## Gap between filled and empty levels and maximum atomic spin moment for point defects in crystals that contain manganese

Here we look at 6 point defects in crystals that contain manganese. For each one, the table gives the gap between filled and empty levels and maximum atomic spin moment, calculated with HSEsol using the unnamed code. The crystal structures themselves come from an earlier relaxation with PBE, a separate method.

| crystal | crystal structure | defect | gap between filled and empty levels (eV) | max. spin moment of an atom (μB) |
|---|---|---|---|---|
| Na4Li2MnCl8 | I4/mmm | far pair of Br dopants, cell of 30 atoms | 5.0 | 4.494 |
| CaMnF4 | I4/mcm | Ba-doped, cell of 24 atoms | 4.8 | 4.204 |
| MnO | R-3m | O interstitial, +4.5% biaxial strain in the (0001) plane, cell of 33 atoms | 2.3 | 4.173 |
| MnAl2O4 | spinel | Ga-doped, cell of 28 atoms | 4.1 | 4.026 |
| Ti2MnNiO6 | R3 | Mn vacancy, cell of 39 atoms | 1.1 | 3.992 |
| SrMn2O4 | I4_1/a | O vacancy (site 2 of 2), cell of 27 atoms | 2.0 | 3.624 |

Crystals with a larger maximum atomic spin moment mostly have a larger gap between filled and empty levels as well. The trend is not followed by the O interstitial in MnO and Ga-doped MnAl2O4. The maximum atomic spin moment of the O interstitial in MnO is larger (4.173 μB, against 4.026 μB for Ga-doped MnAl2O4), while the gap between filled and empty levels of the O interstitial in MnO, at 2.3 eV, is smaller than the 4.1 eV of Ga-doped MnAl2O4. Of all the crystals in the table, Na4Li2MnCl8 (far pair of Br dopants) has the largest maximum atomic spin moment, 4.494 μB, and the O vacancy in SrMn2O4 has the smallest, 3.624 μB.